I calculated the volume per atom, Fermi velocity and density of 7 crystals that contain zirconium with LDA, using GPAW, and collect the results in the table below.

```
crystal   structure  volume per atom (Å³)  mean Fermi velocity (×10⁵ m/s)  density (g/cm³)
ZrPd3    Cu3Au type                  15.2                            2.81            11.20
ZrGaNi2     Heusler                  13.3                            3.40             8.68
ZrInNi2     Heusler                  14.6                            3.44             9.20
ZrAlNi2     Heusler                  13.5                            3.57             7.26
ZrAlPd2     Heusler                  15.9                            4.31             8.66
ZrSi      rock salt                  18.6                            4.58             5.31
ZrRh      CsCl type                  16.8                            5.70             9.58
```

The Fermi velocity ranges from 2.81 ×10⁵ m/s for ZrPd3 to 5.70 ×10⁵ m/s for ZrRh. The Fermi velocity and the volume per atom broadly go together in this table. A higher Fermi velocity usually comes with a larger volume per atom. An exception is ZrAlNi2: its Fermi velocity of 3.57 ×10⁵ m/s is higher than that of ZrPd3 (2.81 ×10⁵ m/s), but its volume per atom is smaller, 13.5 Å³ compared with 15.2 Å³. In the series ZrAlNi2 3.57 ×10⁵ m/s, ZrGaNi2 3.40 ×10⁵ m/s, ZrInNi2 3.44 ×10⁵ m/s, where only one element changes down a group, the Fermi velocity does not change in one direction throughout. The mean Fermi velocity is 3.47 ×10⁵ m/s among the 3 crystals that contain nickel and 4.35 ×10⁵ m/s among those that do not.